# Calculated gap between filled and empty levels and maximum atomic spin moment of point defects in crystals that contain nitrogen

The table lists the gap between filled and empty levels and maximum atomic spin moment of 15 point defects in crystals that contain nitrogen, calculated with HSE06@PBE in GPAW. Before these calculations, the structures were relaxed with PBEsol.

```
crystal    crystal structure                                                                defect  gap between filled and empty levels (eV)  max. spin moment of an atom (μB)
Al2GaN3               Cmc2_1                             N vacancy (site 3 of 3), cell of 47 atoms                                      1.14                               0.1
ZrHfN2F2               P-4m2                                           F vacancy, cell of 23 atoms                                      1.07                               0.1
AlBN2                 Pmc2_1                                            Si-doped, cell of 32 atoms                                      1.59                               0.1
MgSiN2                Pna2_1                                            Sb-doped, cell of 32 atoms                                      1.14                               0.1
Sr2BBrN2                R-3m                                          Sr vacancy, cell of 23 atoms                                      1.02                               0.2
AlN                 wurtzite  C-doped, +0.75% biaxial strain in the (0001) plane, cell of 36 atoms                                      1.31                               0.2
BaSi6N8                 Imm2                                                               6.25% C                                      1.78                               0.2
SiGeN2O                 P2_1                                                               16.7% F                                      1.63                               0.2
Si3Ge3N8                  Pm                                                               6.25% C                                      1.83                               0.2
Al3GaB2N6               P31m                                           B vacancy, cell of 35 atoms                                      1.30                               0.2
SiGe5N8                   Cc                                             C-doped, cell of 28 atoms                                      2.58                               0.3
Si2N2O                Cmc2_1                                      H interstitial, cell of 41 atoms                                      4.67                               0.3
NaNO3                   R-3c                                           N vacancy, cell of 39 atoms                                      3.32                               0.3
Si4SeN4O                  Cm                                      N interstitial, cell of 31 atoms                                      2.51                               0.3
Na2LiN3O6               Imm2                             N vacancy (2-fold site), cell of 23 atoms                                      2.66                               0.3
```

Across the table, the gap between filled and empty levels ranged from 1.02 eV for the Sr vacancy in Sr2BBrN2 to 4.67 eV for the H interstitial in Si2N2O. The gap between filled and empty levels mostly rose with the maximum atomic spin moment across the table.

The Sr vacancy in Sr2BBrN2 (maximum atomic spin moment 0.2 μB, gap between filled and empty levels 1.02 eV) and Si-doped AlBN2 (maximum atomic spin moment 0.1 μB, gap between filled and empty levels 1.59 eV) did not fit: the crystal with the larger maximum atomic spin moment had the smaller gap between filled and empty levels. The 5 crystals that contain oxygen had a mean gap between filled and empty levels of 2.96 eV. The others had a mean of 1.48 eV.